**Computed minimum direct gap, elastic constant C13, elastic constant C11 and elastic constant C12 for crystals of four elements**

For 11 crystals of four elements, the table gives the minimum direct gap, elastic constant C13, elastic constant C11 and elastic constant C12 as calculated with r2SCAN in the unnamed code.

```json
[
  {"crystal": "ScAlGa2O6", "structure": "R3", "minimum direct gap (eV)": 4.88, "C13 (GPa)": 125, "C11 (GPa)": 394.3, "C12 (GPa)": 180},
  {"crystal": "AlGaTeO6", "structure": "P-42_1m", "minimum direct gap (eV)": 2.46, "C13 (GPa)": 145, "C11 (GPa)": 304.1, "C12 (GPa)": 173},
  {"crystal": "LaYGa2O6", "structure": "P4/mmm", "minimum direct gap (eV)": 4.05, "C13 (GPa)": 126, "C11 (GPa)": 353.9, "C12 (GPa)": 134},
  {"crystal": "ScAl3Ga2N6", "structure": "P3m1", "minimum direct gap (eV)": 3.50, "C13 (GPa)": 107, "C11 (GPa)": 346.0, "C12 (GPa)": 124},
  {"crystal": "Ba2ZrSnO6", "structure": "P4/mmm", "minimum direct gap (eV)": 3.32, "C13 (GPa)": 90, "C11 (GPa)": 303.1, "C12 (GPa)": 87},
  {"crystal": "ZnCd5Se3S3", "structure": "P3m1", "minimum direct gap (eV)": 1.10, "C13 (GPa)": 40, "C11 (GPa)": 85.3, "C12 (GPa)": 44},
  {"crystal": "Ca4BiPO", "structure": "I4mm", "minimum direct gap (eV)": 1.57, "C13 (GPa)": 25, "C11 (GPa)": 112.5, "C12 (GPa)": 30},
  {"crystal": "Ba8As4H2O", "structure": "I4/mmm", "minimum direct gap (eV)": 0.99, "C13 (GPa)": 19, "C11 (GPa)": 70.2, "C12 (GPa)": 26},
  {"crystal": "LiCuIBr", "structure": "P3m1", "minimum direct gap (eV)": 2.21, "C13 (GPa)": 17, "C11 (GPa)": 46.6, "C12 (GPa)": 25},
  {"crystal": "MgGaInTe4", "structure": "I-4", "minimum direct gap (eV)": 1.81, "C13 (GPa)": 21, "C11 (GPa)": 40.1, "C12 (GPa)": 21},
  {"crystal": "KNa2CuO2", "structure": "I4mm", "minimum direct gap (eV)": 2.35, "C13 (GPa)": 37, "C11 (GPa)": 79.6, "C12 (GPa)": 15}
]
```

- In general, the elastic constant C11 is higher for crystals whose minimum direct gap is larger.
- Compared with ZnCd5Se3S3, LiCuIBr has the larger minimum direct gap (2.21 eV against 1.10 eV), yet its elastic constant C11 is lower, at 46.6 GPa against 85.3 GPa.
- Likewise, MgGaInTe4 has a larger minimum direct gap than Ba8As4H2O (1.81 eV vs. 0.99 eV) but a lower elastic constant C11 (40.1 GPa vs. 70.2 GPa).
- Crystals that contain aluminium (3 in the table) average 3.61 eV in minimum direct gap, the others 2.17 eV.